## Calculated densities of states near the Fermi level for crystals that contain molybdenum

The numbers below are calculated, not measured. They give densities of states near the Fermi level for 11 crystals that contain molybdenum, from optB88-vdW runs in SIESTA. The structures were relaxed with PBEsol before these calculations. The mean atomic mass isn't a calculated result. It follows from the formula.

```
crystal	DOS within 0.2 eV of the Fermi level (states/eV per atom)	mean atomic mass (u)
WMoN2 (P-6m2)	0.44	77.0
Ta2MoCN2 (P-6m2)	0.32	83.0
VMo2N3 (P-6)	0.83	47.5
WMoSi4 (Cmmm)	0.08	65.4
TiMoB3 (Cmcm)	0.40	35.2
W4Mo (Fmmm)	0.49	166.3
HfMoN2 (Pnnm)	0.42	75.6
TaWMo3P5 (P3m1)	0.39	80.8
TiMoN (I4_1md)	0.85	52.6
WMo3C4 (Imm2)	0.20	65.0
AlMo3 (Fm-3m)	0.82	78.7
```

In this set, density of states near the Fermi level and mean atomic mass look unrelated.